**Crystals that contain zirconium: mean nearest-neighbour distance, Poisson's ratio, longitudinal speed of sound and bulk modulus**

Values of mean nearest-neighbour distance, Poisson's ratio, longitudinal speed of sound and bulk modulus were computed with PET-MAD-S 1.6 in UPET for 8 crystals that contain zirconium. They are listed below.

\begin{tabular}{lrrrr}
\hline
crystal & mean nearest-neighbour distance (Å) & Poisson's ratio & longitudinal speed of sound (km/s) & bulk modulus (GPa) \\
\hline
Zr3Ti3C2N4 (Cm) & 2.19 & 0.21 & 8.5 & 233 \\
Zr3HfCN3 (R3m) & 2.28 & 0.22 & 6.8 & 205 \\
Zr2HfTiSi4 (P2\_1) & 2.54 & 0.22 & 6.3 & 134 \\
Zr3C2 (P-3m1) & 2.29 & 0.24 & 5.9 & 119 \\
Zr3Hf5Si8 (Pm) & 2.57 & 0.23 & 5.5 & 136 \\
Zr2RuB (P6\_3/mmc) & 2.50 & 0.31 & 5.5 & 139 \\
ZrTi2SnS8 (C2/m) & 2.47 & 0.24 & 5.0 & 48 \\
Sc4Zr2VTe2 (Amm2) & 2.87 & 0.27 & 4.7 & 70 \\
\hline
\end{tabular}

- The mean nearest-neighbour distance is largest for Sc4Zr2VTe2 (2.87 Å) and smallest for Zr3Ti3C2N4 (2.19 Å).
- A higher longitudinal speed of sound usually goes together with a smaller mean nearest-neighbour distance in this table.
- This does not hold for Zr2HfTiSi4 and ZrTi2SnS8: Zr2HfTiSi4 has the higher longitudinal speed of sound of the two, 6.3 km/s compared with 5.0 km/s, while its mean nearest-neighbour distance of 2.54 Å is larger than the 2.47 Å of ZrTi2SnS8.